Results for point defects in crystals that contain arsenic: substitution energy, change in volume per atom and distance to the site's neighbours

For 10 point defects in crystals that contain arsenic, the substitution energy, change in volume per atom and distance to the site's neighbours were calculated with SevenNet-l3i5 using SevenNet 0.13.0, and the table gives the results.

```json
[
  {"crystal": "In2SbAs", "crystal structure": "I-42d", "defect": "S-doped, cell of 32 atoms", "substitution energy (eV)": -0.342, "change in volume (%)": 0.1, "mean distance to neighbours (Å)": 2.722},
  {"crystal": "AlInSbAs", "crystal structure": "R3m", "defect": "Ge-doped, cell of 28 atoms", "substitution energy (eV)": 1.036, "change in volume (%)": 0.3, "mean distance to neighbours (Å)": 2.672},
  {"crystal": "Al2Ga2AsN3", "crystal structure": "P3m1", "defect": "Hg-doped, cell of 32 atoms", "substitution energy (eV)": 4.544, "change in volume (%)": 4.6, "mean distance to neighbours (Å)": 2.238},
  {"crystal": "InAs", "crystal structure": "zinc blende", "defect": "Ru-doped, cell of 32 atoms", "substitution energy (eV)": 1.339, "change in volume (%)": -3.1, "mean distance to neighbours (Å)": 2.390},
  {"crystal": "Al2GaAsP2", "crystal structure": "P3m1", "defect": "Hg-doped, cell of 24 atoms", "substitution energy (eV)": 1.816, "change in volume (%)": 1.6, "mean distance to neighbours (Å)": 2.597},
  {"crystal": "GaInAsP", "crystal structure": "Cm", "defect": "S-doped, cell of 32 atoms", "substitution energy (eV)": -0.335, "change in volume (%)": 0.4, "mean distance to neighbours (Å)": 2.604},
  {"crystal": "Al4In3As2P5", "crystal structure": "Cm", "defect": "Sb-doped, cell of 28 atoms", "substitution energy (eV)": 0.645, "change in volume (%)": 1.6, "mean distance to neighbours (Å)": 2.723},
  {"crystal": "Ga3Sb2As", "crystal structure": "Imm2", "defect": "Ge-doped, cell of 30 atoms", "substitution energy (eV)": 0.797, "change in volume (%)": 0.7, "mean distance to neighbours (Å)": 2.670},
  {"crystal": "NaFeAs", "crystal structure": "P4/nmm", "defect": "Hf-doped, cell of 24 atoms", "substitution energy (eV)": 0.085, "change in volume (%)": 1.5, "mean distance to neighbours (Å)": 2.794},
  {"crystal": "In3CuAs2Te2", "crystal structure": "P-4m2", "defect": "Hg-doped, cell of 32 atoms", "substitution energy (eV)": 0.190, "change in volume (%)": 2.5, "mean distance to neighbours (Å)": 2.854}
]
```

As the substitution energy increases, the distance to the site's neighbours mostly decreases. Sb-doped Al4In3As2P5 and S-doped GaInAsP run against this tendency: Sb-doped Al4In3As2P5 has the higher substitution energy (0.645 eV against -0.335 eV), yet its distance to the site's neighbours is larger, 2.723 Å against 2.604 Å. At 4.544 eV, the substitution energy of Hg-doped Al2Ga2AsN3 is the highest in the set, and at -0.342 eV, that of S-doped In2SbAs is the lowest. The defects are neutral. Their energies refer to atoms exchanged with the pure elements.